## Films that contain aluminium, calculated ionisation energy, minimum direct gap and electron affinity

For 15 films that contain aluminium, the ionisation energy, minimum direct gap and electron affinity were calculated with HSE06. The calculations were run in VASP, and the results are collected in the table. Prior to these calculations, the structures were relaxed with r2SCAN.

| crystal | crystal structure | film | ionisation energy (eV) | minimum direct gap (eV) | electron affinity (eV) |
|---|---|---|---|---|---|
| NbAlO4(010) | Pbcn | 11.3 Å | 7.9 | 4.3 | 3.7 |
| Al5GaN6(10-10) | P31m | 9.4 Å | 6.6 | 4.1 | 2.5 |
| AlN(110) | zinc blende | 9.3 Å | 6.5 | 4.2 | 2.6 |
| AlInP2(100) | Pmn2_1 | 8.0 Å | 6.1 | 2.8 | 3.4 |
| AlGa3PN3(010) | Cm | 6.7 Å | 5.9 | 2.7 | 3.3 |
| AlAs(10-10) | wurtzite | 6.9 Å | 5.9 | 2.5 | 3.5 |
| ScAl3N4(11-20) | P3m1 | 6.4 Å | 5.8 | 3.7 | 2.1 |
| Al2SbAs(11-20) | P3m1 | 6.3 Å | 5.6 | 1.6 | 4.3 |
| Al2PN(11-20) | R3m | 8.7 Å | 5.4 | 1.8 | 3.9 |
| Al2Ga3Sb5(100) | Imm2 | 4.3 Å | 5.4 | 2.0 | 3.6 |
| Al2InSbAs2(100) | Imm2 | 6.3 Å | 5.4 | 1.1 | 4.6 |
| AlSb(110) | zinc blende | 10.9 Å | 5.3 | 1.8 | 4.1 |
| Al2GaInSb4(010) | Cm | 11.0 Å | 5.1 | 1.3 | 4.0 |
| Al2Ga3Sb4As(100) | Imm2 | 8.6 Å | 5.1 | 1.2 | 3.9 |
| ScAlN2(010) | Pna2_1 | 3.4 Å | 5.0 | 3.0 | 1.9 |

- Of all crystals in the table, Al2InSbAs2(100) has the smallest minimum direct gap (1.1 eV) and NbAlO4(010) the largest (4.3 eV).
- In general, the minimum direct gap is smaller where the electron affinity is larger.
- NbAlO4(010) and AlGa3PN3(010) go against this. Although the electron affinity of NbAlO4(010) (3.7 eV) is larger than that of AlGa3PN3(010) (3.3 eV), a larger minimum direct gap is obtained for NbAlO4(010): 4.3 eV against 2.7 eV.
- A mean minimum direct gap of 1.5 eV is found for the 6 crystals that contain antimony, compared with 3.2 eV for the rest.